Computed volume per atom and formation energy for crystals that contain phosphorus

For 14 crystals that contain phosphorus, the table gives the volume per atom and formation energy. These are calculated values, obtained with PBEsol in VASP.

```
crystal,structure,volume per atom (Å³),formation energy (eV/atom)
Ba2LaPO6,Fm-3m,13.740,-2.86
Ba2Hf2P3Br3,P-6m2,26.324,-1.25
CoP,Pnma,11.054,-0.72
Pt4SbP7,R3,16.267,-0.67
AlB6P3N4,Cm,8.626,-0.52
Al2InP3,I-4m2,21.976,-0.44
Rb2K2ZnP2,R3m,35.291,-0.36
Mo3PC2,R32,11.582,-0.19
ZnSnP2,P-4m2,22.275,-0.18
GaIn5SbP5,Pmm2,25.832,-0.17
In4Sb2AsP,Pc,30.623,-0.10
In3TlP4,P3m1,25.781,-0.09
InBPN,Cm,13.261,0.04
Hg4P,R-3m,21.535,0.28
```

In this table there is no clear relation between the volume per atom and the formation energy. Of all the crystals listed, Hg4P has the highest formation energy (0.28 eV/atom) and Ba2LaPO6 the lowest (-2.86 eV/atom).